## Computed maximum atomic spin moment, distance to the site's neighbours, substitution energy and change in volume per atom for point defects in crystals that contain gallium

For 9 point defects in crystals that contain gallium, the maximum atomic spin moment, distance to the site's neighbours, substitution energy and change in volume per atom were calculated with r2SCAN using VASP 6.6.1, and the results are collected below.

```
crystal     crystal structure                      defect  max. spin moment of an atom (μB)  mean distance to neighbours (Å)  substitution energy (eV)  change in volume (%)
MnGa2S4                   I-4  Pb-doped, cell of 35 atoms                               4.4                            2.668                      1.93                  3.10
GaAl3N4                    Pm  Cd-doped, cell of 32 atoms                               0.4                            2.190                      6.24                  3.01
GaAlN2                     Cm   C-doped, cell of 24 atoms                               0.3                            1.972                      4.67                  1.46
MnGaCo2               Heusler  Zn-doped, cell of 32 atoms                               3.2                            2.443                      0.74                  0.98
Ga2CuAgSe4                I-4  Pd-doped, cell of 32 atoms                               0.5                            2.511                      0.88                  0.89
AgGaS2                  I-42d  Fe-doped, cell of 32 atoms                               3.7                            2.274                      1.00                 -0.26
GaFe                CsCl type  Si-doped, cell of 32 atoms                               2.4                            2.379                     -0.32                 -0.26
MgGaNi2               Heusler  Mn-doped, cell of 32 atoms                               3.7                            2.482                     -0.31                 -0.43
GaInP2                     Cm  Ru-doped, cell of 32 atoms                               0.4                            2.288                      1.71                 -0.57
```

The maximum atomic spin moment is usually larger where the distance to the site's neighbours is larger. Compared with Fe-doped AgGaS2, Pd-doped Ga2CuAgSe4 has a larger distance to the site's neighbours (2.511 Å versus 2.274 Å) and yet a smaller maximum atomic spin moment (0.5 μB versus 3.7 μB). The largest maximum atomic spin moment in the table belongs to Pb-doped MnGa2S4 (4.4 μB), the smallest maximum atomic spin moment to C-doped GaAlN2 (0.3 μB). The distance to the site's neighbours of Fe-doped AgGaS2 (2.274 Å) is close to that of Ru-doped GaInP2 (2.288 Å), yet their maximum atomic spin moment values differ clearly (3.7 μB and 0.4 μB).